# Crystals that contain gallium: formation energy, minimum direct gap and volume per atom

The table lists formation energy, minimum direct gap and volume per atom for 12 crystals that contain gallium. All values were calculated with AM05 in SIESTA.

```
crystal,structure,formation energy (eV/atom),minimum direct gap (eV),volume per atom (Å³)
Al2GaInP4,R3m,-0.40,1.32,21.864
Ga4AsP3,Amm2,-0.38,1.31,21.160
Ga2BN3,R3,-0.70,2.61,9.432
AlGa2N3,R3,-0.96,2.63,11.176
Sc2GaInO6,P-3m1,-2.53,2.06,12.295
Ga4As3P,Pmm2,-0.35,0.68,22.426
Al6GaAs6P,Cm,-0.42,1.73,22.898
CaGa2Te4,Cccm,-0.69,0.50,31.191
YGaP2,P-4m2,-0.55,0.35,25.372
Ga3In5Te8,C2,-0.25,0.41,30.760
Ga5AsP4,Cm,-0.39,1.55,21.020
ScGaN2,P3m1,-1.20,2.30,12.909
```

CaGa2Te4 has the largest volume per atom in the table, at 31.191 Å³. Ga2BN3 has the smallest, at 9.432 Å³. A tendency is seen: as the volume per atom rises, the minimum direct gap mostly falls. The trend is not followed by Al6GaAs6P and Ga4AsP3. The volume per atom of Al6GaAs6P is larger (22.898 Å³, against 21.160 Å³ for Ga4AsP3), while the minimum direct gap of Al6GaAs6P, at 1.73 eV, is larger than the 1.31 eV of Ga4AsP3. Averaged over the 3 crystals that contain nitrogen, the volume per atom is 11.172 Å³. Over the remaining crystals it is 23.221 Å³.